## Calculated band gap, ionisation energy and electron affinity of films that contain yttrium

Using VASP 6.6.1 with HSE06, we computed the band gap, ionisation energy and electron affinity of 9 films that contain yttrium, and the table reports the results. The calculations start from structures that had been relaxed with PBEsol.

| crystal | crystal structure | film | band gap (eV) | ionisation energy (eV) | electron affinity (eV) |
|---|---|---|---|---|---|
| YAl4N5(100) | C2/m | 13.0 Å | 1.262 | 6.009 | 4.7 |
| YAgTe2(100) | P-42_1m | 6.9 Å | 2.039 | 5.830 | 3.8 |
| YAl2InN4(11-20) | R3m | 7.8 Å | 1.748 | 4.537 | 2.8 |
| YScN2(110) | P4/mmm | 9.4 Å | 1.065 | 3.673 | 2.6 |
| YScAlN3(11-20) | P3m1 | 4.8 Å | 1.457 | 3.853 | 2.4 |
| YSc2InN4(100) | I-4m2 | 11.6 Å | 1.966 | 4.249 | 2.3 |
| LaYSc2O6(010) | Cm | 6.9 Å | 3.864 | 5.361 | 1.5 |
| YAl2N3(110) | Cmc2_1 | 15.0 Å | 3.010 | 4.459 | 1.4 |
| YSc2Cu3O6(11-20) | – | 10 Å, Y at the surface | 2.772 | 3.909 | 1.1 |

The band gap and the electron affinity broadly move in opposite directions: a larger band gap usually goes with a smaller electron affinity. An example that departs from the trend is YAgTe2(100). Its band gap of 2.039 eV lies above the 1.457 eV of YScAlN3(11-20), yet its electron affinity is larger: 3.8 eV against 2.4 eV. The 6 crystals that contain nitrogen have a mean band gap of 1.751 eV, the others one of 2.892 eV.